Below are 12 crystals of space group Imm2 that contain nitrogen. Their density and lattice parameter a come from PBE+D4 calculations run in CP2K. The mean atomic mass needs no calculation of the crystal. It is fixed by the chemical formula.

```
crystal    mean atomic mass (u)  density (g/cm³)  a (Å)
NaNO2                     17.25              2.1   3.57
B4PN3                     14.53              2.3   2.67
AlB3N4                    14.43              2.5   2.64
P3N5                      20.37              3.7   2.62
Al3SbPN                   41.28              3.7   3.64
Al3AsN2                   30.65              3.8   3.25
AlGa2As2N                 55.05              5.0   3.72
Ga4PN3                    43.99              5.4   3.49
Ga3SbPN                   62.65              5.4   3.70
In3SbPN                   85.20              5.7   4.02
Ga3AsN2                   52.02              5.9   3.44
In3AsN2                   74.57              6.4   3.76
```

No crystal here has a lattice parameter a above that of In3SbPN, which is 4.02 Å, and none has one below that of P3N5, which is 2.62 Å. In most cases a crystal whose lattice parameter a is larger than another's also has a mean atomic mass that is higher. NaNO2 and Al3AsN2 go the other way. Although the lattice parameter a of NaNO2 is larger (3.57 Å versus 3.25 Å), its mean atomic mass of 17.25 u is lower than the 30.65 u found for Al3AsN2. Averaged over the 3 crystals that contain antimony, the lattice parameter a is 3.79 Å. Over the rest it is 3.24 Å. For Al3SbPN 3.64 Å, Ga3SbPN 3.70 Å, In3SbPN 4.02 Å, where one element moves down its group, the lattice parameter a goes up at each step.